We computed the density of states near the Fermi level and Fermi velocity of 13 crystals of space group R-3m at the r2SCAN level in VASP, and the table gathers the values. Structural relaxation was carried out separately, with PBEsol, ahead of these calculations. We include the mean atomic mass for reference. It is obtained from the formula, not computed.

```
crystal  mean atomic mass (u)  DOS within 0.2 eV of the Fermi level (states/eV per atom)  mean Fermi velocity (×10⁵ m/s)
Mn2SeO                     51                                                      0.445                            3.79
TiCuO2                     36                                                      0.562                            3.00
PtSnO2                     86                                                      0.361                            5.27
Sn2NO                      67                                                      0.413                            6.86
Co2PF                      42                                                      0.664                            2.84
Zn2PI                      72                                                      0.181                            5.62
FeNi2Pt                    92                                                      0.972                            3.52
FeNi3                      58                                                      0.916                            3.51
Hf2CN                      96                                                      0.207                            9.60
Zr2SiC                     56                                                      0.321                            6.23
VSnN2                      49                                                      0.335                            4.91
RuMoN2                     56                                                      0.696                            4.61
Mn2PBr                     55                                                      0.487                            3.57
```

Of all the entries, FeNi2Pt reaches the highest density of states near the Fermi level (0.972 states/eV per atom), while Zn2PI has the lowest density of states near the Fermi level (0.181 states/eV per atom). Broadly, where the density of states near the Fermi level is higher, the Fermi velocity is lower. One departure concerns FeNi2Pt and Co2PF. With 0.972 states/eV per atom, FeNi2Pt has a higher density of states near the Fermi level than Co2PF with 0.664 states/eV per atom, but its Fermi velocity is higher: 3.52 ×10⁵ m/s compared with 2.84 ×10⁵ m/s.